For 6 crystals of space group Fm-3m we computed the lattice parameter a, band gap and effective electron mass with RPBE in SIESTA, and the results are collected in the table. The mean atomic mass is not a calculated property here. It is taken straight from the composition given by the formula.

```
crystal,a (Å),band gap (eV),mean atomic mass (u),electron mass (mₑ)
Rb2CdHgF6,9.2063,2.105,60,0.419
Cs2PbCl6,10.9410,1.084,76,0.685
Cs2CdHgCl6,10.8181,0.854,79,0.198
Cs2LaTlCl6,11.8511,3.914,82,4.956
K2CuBiBr6,11.1775,0.741,83,0.296
Cs6TeSF2,11.8819,1.778,100,0.275
```

Cs6TeSF2 has the largest lattice parameter a in the table, at 11.8819 Å, and Rb2CdHgF6 has the smallest lattice parameter a, at 9.2063 Å. If you compare two crystals from the table, the one with the larger lattice parameter a usually also has the higher mean atomic mass. The tendency does not hold for Cs2PbCl6 and Cs2CdHgCl6. The lattice parameter a of Cs2PbCl6 is larger, 10.9410 Å compared with 10.8181 Å, but its mean atomic mass, 76 u, is lower than that of Cs2CdHgCl6, 79 u. Whether a given crystal can be made is outside what these calculations reveal, and a few of those listed exist only on paper.